### Films with (100) faces: mean nearest-neighbour distance and surface energy

The table below lists the calculated mean nearest-neighbour distance and surface energy of 17 films with (100) faces. All values were obtained with PET-OMat-S in UPET.

| crystal | crystal structure | film | mean nearest-neighbour distance (Å) | surface energy (J/m²) |
|---|---|---|---|---|
| LaSbTe(100) | P4/nmm | 8.7 Å | 3.072 | 0.633 |
| GaSb(100) | I-4m2 | 13.9 Å | 2.865 | 0.246 |
| BaZn2Ga2(100) | P4/nmm | 9.0 Å | 2.799 | 0.623 |
| Nb7Ru(100) | I4/mmm | 11.4 Å | 2.760 | 2.192 |
| ZrHfAs4(100) | Pmn2_1 | 7.3 Å | 2.654 | 1.062 |
| VRh2Sn(100) | I4/mmm | 4.0 Å | 2.634 | 1.590 |
| In3As2P(100) | I-4m2 | 4.3 Å | 2.578 | 0.397 |
| Sc2Ni2Sn(100) | P4/mbm | 3.5 Å | 2.493 | 1.394 |
| Ga2InAs2P(100) | I-4m2 | 6.1 Å | 2.476 | 0.571 |
| NiPdGe2(100) | Pmn2_1 | 3.6 Å | 2.450 | 0.924 |
| FeP(100) | Pnma | 7.6 Å | 2.239 | 2.325 |
| LiZnPS4(100) | I-4 | 8.6 Å | 2.133 | 0.237 |
| SrCaTi2O6(100) | I-42m | 10.8 Å | 1.993 | 0.787 |
| HfVO4(100) | P2_1 | 14.4 Å | 1.983 | 1.205 |
| LuCrO3(100) | Pnma | 5.5 Å | 1.975 | 1.593 |
| MgCoO2(100) | Pmn2_1 | 4.9 Å | 1.912 | 1.149 |
| GeC3(100) | Imm2 | 7.1 Å | 1.598 | 0.558 |

Knowing the mean nearest-neighbour distance of one of these crystals says little about its surface energy. Although their mean nearest-neighbour distances are almost equal (2.799 Å for BaZn2Ga2(100), 2.760 Å for Nb7Ru(100)), the two differ markedly in surface energy, at 0.623 J/m² and 2.192 J/m². The spread in surface energy is bounded by LiZnPS4(100), at 0.237 J/m², and FeP(100), at 2.325 J/m². The 3 crystals that contain gallium have a mean surface energy of 0.480 J/m², the others one of 1.146 J/m².